### A table of point defects in crystals that contain nitrogen with their density of states near the Fermi level, distance to the site's neighbours and substitution energy

The table below lists the density of states near the Fermi level, distance to the site's neighbours and substitution energy of 11 point defects in crystals that contain nitrogen, all calculated with PBE in the unnamed code.

| crystal | crystal structure | defect | DOS within 0.4 eV of the Fermi level (states/eV per atom) | mean distance to neighbours (Å) | substitution energy (eV) |
|---|---|---|---|---|---|
| NbMoN2 | P3m1 | Ta-doped, cell of 32 atoms | 0.33 | 2.250 | 0.213 |
| AlIn4Sb3N2 | R3m | Se-doped, cell of 30 atoms | 0.22 | 2.740 | −1.326 |
| WMoN2 | P3m1 | O-doped, cell of 32 atoms | 0.44 | 2.248 | −0.231 |
| Hf3ZnN | Cmcm | O-doped, cell of 30 atoms | 0.59 | 2.285 | −1.298 |
| Zr4HfC2N3 | Cm | P-doped, cell of 30 atoms | 0.27 | 2.473 | 1.182 |
| HfNb3C2N2 | P-6m2 | O-doped, cell of 32 atoms | 0.37 | 2.301 | −1.565 |
| Hf5NbCN5 | P3m1 | Zr-doped, cell of 36 atoms | 0.30 | 2.307 | 0.006 |
| VMoN2 | P6_3/mmc | Ni-doped, cell of 32 atoms | 0.47 | 2.157 | 4.376 |
| Ti6CN5 | Cmmm | Pb-doped, cell of 24 atoms | 0.41 | 2.336 | 9.000 |
| NbVN2 | Pmm2 | Ta-doped, cell of 32 atoms | 0.18 | 2.172 | −0.161 |
| Zr2Hf2N3 | R3m | Nb-doped, cell of 28 atoms | 0.47 | 2.264 | 1.399 |

The highest substitution energy in the table belongs to Pb-doped Ti6CN5 (9.000 eV). The lowest belongs to O-doped HfNb3C2N2 (−1.565 eV). In this set of crystals, knowing the density of states near the Fermi level tells us little about the substitution energy.

We treat the defects as neutral and take the energies for atoms exchanged with the pure elements.